# Table of volume per atom, transverse speed of sound, Young's modulus and longitudinal speed of sound for crystals that contain sulfur

Here are 11 crystals that contain sulfur with their volume per atom, transverse speed of sound, Young's modulus and longitudinal speed of sound. Every value comes from a PET-OMAD-S calculation run in UPET.

| crystal | structure | volume per atom (Å³) | transverse speed of sound (km/s) | Young's modulus (GPa) | longitudinal speed of sound (km/s) |
|---|---|---|---|---|---|
| Nb2SbPS2 | Cm | 18.645 | 2.8 | 122.24 | 5.003 |
| Mg2Cd6Se5S3 | R3m | 20.818 | 2.4 | 88.23 | 4.382 |
| Li2S | antifluorite | 15.047 | 4.3 | 73.42 | 6.850 |
| Sn4PbS5 | I4/mmm | 24.040 | 2.1 | 65.94 | 4.001 |
| KCu4S3 | P4/mmm | 16.765 | 1.9 | 46.77 | 3.897 |
| CdS | P6_3mc | 24.748 | 1.8 | 45.10 | 4.117 |
| MoTeS | F-43m | 21.805 | 1.6 | 43.27 | 3.587 |
| Cd8TeSe3S4 | P3m1 | 27.091 | 1.7 | 41.07 | 3.698 |
| Cd5Se4S | I-4m2 | 27.429 | 1.6 | 41.01 | 3.634 |
| CdHg3S4 | Cm | 25.164 | 1.4 | 38.87 | 3.342 |
| Cd3Te2S | I-4m2 | 30.799 | 1.6 | 37.84 | 3.354 |

No crystal in the table exceeds the volume per atom of Cd3Te2S, at 30.799 Å³, and none falls below that of Li2S, at 15.047 Å³. The volume per atom generally moves against the Young's modulus. Crystals with a higher Young's modulus mostly show a smaller volume per atom, even if not all of them do. The trend does not hold for Nb2SbPS2 and Li2S. With 122.24 GPa against 73.42 GPa, Nb2SbPS2 is the one whose Young's modulus is higher, but its volume per atom is larger (18.645 Å³ against 15.047 Å³).